# Calculated density and volume per atom for a set of crystals that contain platinum

Listed below are 6 crystals that contain platinum together with their density and volume per atom. These quantities were computed with PET-OMat-S, and the calculations were run in UPET 0.3.1. The mean atomic mass follows from the formula of each compound and is included for reference, not as a calculated result.

```
crystal                density (g/cm³)  mean atomic mass (u)  volume per atom (Å³)
MnCoNi5Pt (Pmmm)                  10.7                  75.3                 11.73
YScPt2Bi2 (P-4m2)                 10.7                 157.0                 24.45
HoPtBi (half-Heusler)             12.4                 189.7                 25.31
PtMo3 (Cu3Au type)                12.9                 120.7                 15.56
PtRu11 (Pmm2)                     13.0                 108.9                 13.90
PtIr5W6 (Pmm2)                    20.5                 188.3                 15.24
```

- Among the crystals in the table, HoPtBi has the largest volume per atom, at 25.31 Å³, and MnCoNi5Pt has the smallest volume per atom, at 11.73 Å³.
- The volume per atom and the mean atomic mass vary largely in the same direction: a larger volume per atom usually coincides with a higher mean atomic mass.
- YScPt2Bi2 and PtIr5W6 do not follow the tendency. The volume per atom is 24.45 Å³ for YScPt2Bi2 and 15.24 Å³ for PtIr5W6, so larger for YScPt2Bi2, while the mean atomic mass of YScPt2Bi2 (157.0 u) is lower than that of PtIr5W6 (188.3 u).